Listed below are 12 crystals of space group Cm with their Grüneisen parameter and formation energy, all calculated in VASP 6.6.1 with PBEsol.

```
crystal	Grüneisen parameter at 300 K	formation energy (eV/atom)
GaAl3N4	0.747	-1.29
Ga3AlN4	0.787	-0.85
Nb2AsP3	1.201	-0.73
NbAsP	1.247	-0.68
ZnCdSe2	0.554	-0.59
ZnCd3Se4	0.432	-0.57
Mg6BiAs3	1.189	-0.49
MgCd3Te4	0.349	-0.48
Al3SbAsP	0.433	-0.34
Tl2Bi2Te3Se	1.695	-0.31
Ga3SbAsP	0.686	-0.25
CsRb3Pd2C4	1.177	0.07
```

The largest Grüneisen parameter is found for Tl2Bi2Te3Se and the smallest for MgCd3Te4, with 1.695 and 0.349. The Grüneisen parameter and the formation energy vary here without a clear connection. A mean Grüneisen parameter of 0.445 holds for the 3 crystals that contain cadmium, and one of 1.018 for the others. The Grüneisen parameter hardly separates Mg6BiAs3 from CsRb3Pd2C4 (1.189 against 1.177), while the formation energy does (-0.49 eV/atom against 0.07 eV/atom).